**Density, maximum atomic spin moment and mean nearest-neighbour distance of crystals that contain titanium**

For 10 crystals that contain titanium I computed the density, maximum atomic spin moment and mean nearest-neighbour distance with PBEsol in GPAW, and the results are collected in the table below. The mean atomic mass given in the table is derived from the formula alone.

```
crystal      structure  density (g/cm³)  max. spin moment of an atom (μB)  mean atomic mass (u)  mean nearest-neighbour distance (Å)
TiNb2VSe8         C2/m            6.217                             1.342                 76.37                               2.5075
TiMnCo2        Heusler            7.666                             2.891                 55.17                               2.4946
TiCrWN3          P-3m1            9.723                             1.981                 54.29                               2.0714
Ti3AlCo4         Im-3m            6.814                             0.554                 50.79                               2.5239
KTiSeO            Pmm2            3.264                             0.702                 45.48                               2.2385
TiAl2BiO6           R3            6.519                             0.723                 40.68                               1.9518
Ti3TaO8           Immm            5.814                             0.136                 37.71                               1.9700
Sr2TiMnO6       P4/mmm            5.454                             2.570                 37.40                               2.0619
Ti2CrAl12Mo     P4/mmm            3.925                             1.671                 35.47                               2.6799
Ti2MnO4         spinel            4.668                             3.998                 30.67                               2.0000
```

The density spans from 3.264 g/cm³ for KTiSeO up to 9.723 g/cm³ for TiCrWN3. There is a general tendency for the density to be higher where the mean atomic mass is higher, with some exceptions. One pair that goes against the trend is KTiSeO and Sr2TiMnO6. The mean atomic mass is 45.48 u for KTiSeO and 37.40 u for Sr2TiMnO6, while the density is 3.264 g/cm³ and 5.454 g/cm³, so the density of KTiSeO is lower despite its higher mean atomic mass. The reason KTiSeO ends up less dense than Sr2TiMnO6 despite its heavier atoms is that each atom occupies more space, 23.1 Å³ compared with 11.4 Å³. Density is the mean atomic mass over the volume per atom, so the extra volume outweighs the extra mass. TiNb2VSe8 and TiCrWN3 also go against the trend: TiNb2VSe8 has the higher mean atomic mass (76.37 u against 54.29 u), yet its density is lower, at 6.217 g/cm³ compared with 9.723 g/cm³ for TiCrWN3. What makes TiNb2VSe8 the less dense crystal, despite its heavier atoms, is its volume per atom of 20.4 Å³, compared with 9.3 Å³ for TiCrWN3. Since density is mean atomic mass over volume per atom, the larger volume is the reason. The 5 crystals that contain oxygen have a mean density of 5.144 g/cm³, against 6.869 g/cm³ for the rest.